## The minimum direct gap and effective hole mass of sheets that contain sulfur

The table below lists the minimum direct gap and effective hole mass of 12 sheets that contain sulfur. All values were calculated with PBE in CP2K. The calculations start from structures that were relaxed earlier with PBE+D3(BJ).

```
crystal         form  minimum direct gap (eV)  hole mass (mₑ)
Ta2BiPS4O4  2 layers                     2.09            3.22
WMoS4       2 layers                     1.68            0.89
W2Se3S      2 layers                     1.41            1.08
HfPt2S6     2 layers                     1.32            2.66
ZrHf2S6     2 layers                     1.21            0.26
W2MoTeS5    2 layers                     1.18            1.21
Mo2TeSeS2   2 layers                     0.93            2.00
Hf2SnSe3S3  2 layers                     0.89            0.23
W2SeS3      3 layers                     0.87            0.88
PtSnSe2S2   3 layers                     0.84            0.71
ZrHf3Se4S4  2 layers                     0.66            0.21
ZrHf3Se7S   2 layers                     0.44            0.19
```

The effective hole mass mostly follows the minimum direct gap, so that a larger minimum direct gap tends to come with a larger effective hole mass. One exception is WMoS4 compared with Mo2TeSeS2: its minimum direct gap is larger, 1.68 eV against 0.93 eV, but its effective hole mass of 0.89 mₑ is smaller than the 2.00 mₑ of Mo2TeSeS2. Another case that does not follow the tendency is ZrHf2S6 compared with W2SeS3. With 1.21 eV, ZrHf2S6 has the larger minimum direct gap of the two, against 0.87 eV for W2SeS3, but its effective hole mass of 0.26 mₑ is smaller than the 0.88 mₑ found for W2SeS3. Of the crystals in the table, Ta2BiPS4O4 has the largest minimum direct gap, at 2.09 eV, and ZrHf3Se7S has the smallest, at 0.44 eV. Among the crystals, 7 contain selenium. Their mean minimum direct gap is 0.86 eV, compared with 1.50 eV for the remaining ones.